Table of shear modulus, transverse speed of sound, volume per atom and bulk modulus for crystals that contain chromium

The table lists the shear modulus, transverse speed of sound, volume per atom and bulk modulus of 6 crystals that contain chromium, all calculated with PET-OMat-S in UPET.

| crystal | shear modulus (GPa) | transverse speed of sound (km/s) | volume per atom (Å³) | bulk modulus (GPa) |
|---|---|---|---|---|
| Mg2CrMoN4 (P-6m2) | 176.92 | 5.6 | 9.28 | 230.3 |
| Ti3CrAlN5 (Cm) | 148.09 | 5.3 | 9.18 | 241.8 |
| Nb2CrWN4 (Amm2) | 178.90 | 4.3 | 10.25 | 312.1 |
| Cr5Co (Cmmm) | 100.24 | 3.6 | 11.46 | 193.6 |
| Zr2Hf3CrN6 (P2/m) | 129.48 | 3.5 | 11.38 | 247.1 |
| MnCr2Ni2Pt3 (Cmmm) | 94.61 | 2.7 | 13.48 | 152.9 |

Crystals with a higher transverse speed of sound mostly have a smaller volume per atom. Mg2CrMoN4 and Ti3CrAlN5 break the tendency. The transverse speed of sound is higher for Mg2CrMoN4 (5.6 km/s, against 5.3 km/s), while the volume per atom is larger for Mg2CrMoN4 (9.28 Å³, against 9.18 Å³). We find the largest volume per atom for MnCr2Ni2Pt3, at 13.48 Å³, and the smallest volume per atom for Ti3CrAlN5, at 9.18 Å³.